## Crystals of space group P2/m that contain oxygen and their bulk modulus, shear modulus, Poisson's ratio and Debye temperature

The calculations used SevenNet-l3i5 in SevenNet and cover 7 crystals of space group P2/m that contain oxygen. For each, the table gives the bulk modulus, shear modulus, Poisson's ratio and Debye temperature.

| crystal | bulk modulus (GPa) | shear modulus (GPa) | Poisson's ratio | elastic Debye temperature (K) |
|---|---|---|---|---|
| AlGaSnO5 | 149.62 | 69.82 | 0.30 | 534.5 |
| LuYO3 | 145.38 | 39.98 | 0.37 | 321.3 |
| Na3Co3GeO8 | 109.81 | 43.72 | 0.32 | 464.4 |
| GaInAg2O4 | 117.87 | 33.02 | 0.37 | 305.0 |
| HfZn4SnO8 | 149.04 | 57.13 | 0.33 | 423.7 |
| Hf2TiTaO8 | 184.75 | 80.11 | 0.31 | 454.6 |
| MgZnSi2O6 | 157.10 | 44.89 | 0.37 | 519.3 |

A higher Poisson's ratio generally goes with a lower shear modulus, although not in every case. The tendency does not hold for HfZn4SnO8 and Na3Co3GeO8. Although HfZn4SnO8 has a higher Poisson's ratio, 0.33 compared with 0.32, its shear modulus of 57.13 GPa is higher than the 43.72 GPa of Na3Co3GeO8.

Calculations of this kind do not show whether all of these crystals can be made. Some of them exist only on paper.